The table below lists the maximum shift of a host atom and outward shift of the neighbours of 11 point defects in crystals that contain germanium, all calculated with Tersoff in LAMMPS.

| crystal | crystal structure | defect | max. shift of a host atom (Å) | mean outward shift of neighbours (Å) |
|---|---|---|---|---|
| SiGe | Cm | Ge-on-Si antisite (site 4 of 5), cell of 30 atoms | 0.04 | 0.03 |
| Si3Ge5 | Cm | Ge-on-Si antisite (site 1 of 6), cell of 32 atoms | 0.04 | 0.03 |
| SiGe3 | R-3m | Ge-on-Si antisite, cell of 32 atoms | 0.03 | 0.03 |
| SiGe5 | C222_1 | Ge-on-Si antisite, cell of 24 atoms | 0.03 | 0.03 |
| Si13Ge3 | R3m | Ge vacancy (site 3 of 3), cell of 31 atoms | 0.15 | 0.14 |
| Si11Ge | P-4m2 | Ge vacancy, cell of 47 atoms | 0.16 | 0.16 |
| Si5Ge3 | C2/c | Ge vacancy (next to 1 Ge and 3 Si), cell of 31 atoms | 0.21 | 0.18 |
| Si7Ge | R3m | Si vacancy (site 5 of 7), cell of 31 atoms | 0.82 | 0.17 |
| Si3Ge | R3 | Si vacancy (site 3 of 5), cell of 23 atoms | 0.28 | 0.24 |
| SiGe11 | Cm | Si-on-Ge antisite (site 3 of 11), cell of 36 atoms | 0.03 | −0.03 |
| Si3Ge7 | R3m | Si-on-Ge antisite (site 5 of 7), cell of 30 atoms | 0.04 | −0.03 |

In most cases, a crystal with a larger outward shift of the neighbours than another also has a larger maximum shift of a host atom. An example of an exception is provided by the Ge-on-Si antisite in SiGe3 and the Si-on-Ge antisite in Si3Ge7. The outward shift of the neighbours is larger for the Ge-on-Si antisite in SiGe3 (0.03 Å) than for the Si-on-Ge antisite in Si3Ge7 (−0.03 Å), but the maximum shift of a host atom is smaller for the Ge-on-Si antisite in SiGe3, at 0.03 Å against 0.04 Å.